Computed density of states near the Fermi level and maximum atomic spin moment, point defects in crystals that contain palladium

Listed below are 7 point defects in crystals that contain palladium with their density of states near the Fermi level and maximum atomic spin moment. All values were calculated with WC, using SIESTA. Relaxation of the structures was done first, with PBEsol.

| crystal | crystal structure | defect | DOS within 0.4 eV of the Fermi level (states/eV per atom) | max. spin moment of an atom (μB) |
|---|---|---|---|---|
| MnPd | CsCl type | Ag-doped, cell of 32 atoms | 0.64 | 4.014 |
| MnPd2 | Pnma | Co-doped, cell of 24 atoms | 0.67 | 3.984 |
| MnFePdSi | F-43m | 12.5% Pt | 0.45 | 3.292 |
| AlFeCu3Pd3 | P-4m2 | 8.33% Ga | 0.61 | 3.228 |
| FeCoNiPd | Pmmm | 25% Cu | 0.75 | 2.980 |
| Ni2Pd | CdI2 type | 11.1% Co | 1.42 | 1.951 |
| Co5Pd | Cm | Co vacancy (site 4 of 5), cell of 35 atoms | 0.97 | 1.771 |

At the top of the range in density of states near the Fermi level stands Ni2Pd with 11.1% Co, with 1.42 states/eV per atom. At the bottom stands MnFePdSi with 12.5% Pt, with 0.45 states/eV per atom. Crystals with a larger maximum atomic spin moment mostly have a lower density of states near the Fermi level. Ag-doped MnPd goes against this. Its maximum atomic spin moment is larger than that of MnFePdSi with 12.5% Pt (4.014 μB against 3.292 μB), yet its density of states near the Fermi level is higher (0.64 states/eV per atom against 0.45 states/eV per atom). Mean density of states near the Fermi level: 0.59 states/eV per atom for the 3 crystals that contain manganese, 0.94 states/eV per atom for the rest.